### Computed degree of spin polarisation near the Fermi level, density of states near the Fermi level and net spin moment per atom of crystals that contain cobalt

This table gives the degree of spin polarisation near the Fermi level, density of states near the Fermi level and net spin moment per atom of 6 crystals that contain cobalt. The values come from rSCAN calculations run in GPAW. These calculations start from structures relaxed with PBE.

| crystal | structure | degree of spin polarisation (%) | DOS within 0.2 eV of the Fermi level (states/eV per atom) | net moment per atom (μB) |
|---|---|---|---|---|
| FeCo2 | CdI2 type | 61.98 | 0.71 | 2.1 |
| FeCoB2 | Amm2 | 27.23 | 0.55 | 0.3 |
| Ga2Fe3Co3C | P4mm | 16.75 | 0.54 | 1.2 |
| AlCo | WC type | 43.05 | 0.50 | 0.5 |
| TiTaCoRu | P4mm | 45.12 | 0.48 | 0.4 |
| FeCoNi2B4 | Pmm2 | 5.20 | 0.34 | 0.2 |

In most cases, the crystal with the higher density of states near the Fermi level also has the larger net spin moment per atom. Some pairs break this pattern. Against the trend, the net spin moment per atom of FeCoB2 is smaller than that of AlCo, at 0.3 μB against 0.5 μB. This holds although the density of states near the Fermi level of FeCoB2 is higher, at 0.55 states/eV per atom against 0.50 states/eV per atom. Among these crystals, the net spin moment per atom is largest for FeCo2 (2.1 μB). It is smallest for FeCoNi2B4 (0.2 μB).